## Calculated surface energy and net spin moment per atom of films that contain nickel

Below are 8 films that contain nickel. For each one, Quantum ESPRESSO calculations at the PBE level give the surface energy and net spin moment per atom shown.

| crystal | crystal structure | film | surface energy (J/m²) | net moment per atom (μB) |
|---|---|---|---|---|
| NiMoSi(110) | half-Heusler | 4.0 Å | 1.71 | 0.00 |
| FeNi4(100) | C2/m | 3.6 Å | 2.28 | 1.15 |
| FeNi(110) | P4/mmm | 3.6 Å | 2.31 | 1.84 |
| NiPt(11-20) | WC type | 5.4 Å | 1.93 | 0.59 |
| Ni2Pd(101) | I4/mmm | 5.2 Å | 1.87 | 0.63 |
| NiAs2O6(11-20) | P-31m | 7.3 Å | 0.98 | 0.22 |
| InNi3(111) | Cu3Au type | 8.6 Å | 1.26 | 0.22 |
| Ni3Pt2(100) | C2/m | 3.7 Å | 2.06 | 0.69 |

Sort the table by net spin moment per atom, and the surface energy mostly increases along with it. NiAs2O6(11-20) does not fit this tendency: its net spin moment per atom is larger than that of NiMoSi(110) (0.22 μB against 0.00 μB), yet its surface energy is lower, 0.98 J/m² against 1.71 J/m². The net spin moment per atom ranges from 0.00 μB for NiMoSi(110) up to 1.84 μB for FeNi(110).